For 9 potassium-doped crystals, the density of states near the Fermi level, distance to the site's neighbours and change in volume per atom given below were obtained from PBEsol calculations carried out in the unnamed plane-wave code.

```
crystal   crystal structure                     defect  DOS within 0.4 eV of the Fermi level (states/eV per atom)  mean distance to neighbours (Å)  change in volume (%)
BaBiO3                 C2/m  K-doped, cell of 30 atoms                                                       0.13                           2.9067                  -1.6
CsMn2P2              I4/mmm  K-doped, cell of 25 atoms                                                       0.68                           3.7715                  -1.5
CsAgF3               I4/mcm  K-doped, cell of 30 atoms                                                       0.25                           3.0550                  -1.5
BaSi2                P6/mmm  K-doped, cell of 36 atoms                                                       0.54                           3.4599                  -0.3
SrPt3P               P4/nmm  K-doped, cell of 30 atoms                                                       0.39                           3.2576                  -0.2
Ba6NO3F2               C2/m  K-doped, cell of 36 atoms                                                       0.16                           2.8763                   0.1
Ba2SrSi6                P-1  K-doped, cell of 36 atoms                                                       0.32                           3.6531                   0.1
SrCuO2                 Cmcm  K-doped, cell of 32 atoms                                                       0.16                           2.7119                   0.5
Th3Na            Cu3Au type  K-doped, cell of 32 atoms                                                       1.46                           3.5576                   0.9
```

- Density of states near the Fermi level and distance to the site's neighbours are positively correlated in this set: crystals whose density of states near the Fermi level is higher mostly have a larger distance to the site's neighbours.
- This does not apply to every pair. K-doped BaSi2 has a higher density of states near the Fermi level than K-doped Ba2SrSi6 (0.54 states/eV per atom and 0.32 states/eV per atom) and nevertheless a smaller distance to the site's neighbours (3.4599 Å and 3.6531 Å).
- The 3 crystals that contain oxygen have a mean density of states near the Fermi level of 0.15 states/eV per atom, compared with 0.61 states/eV per atom for the others.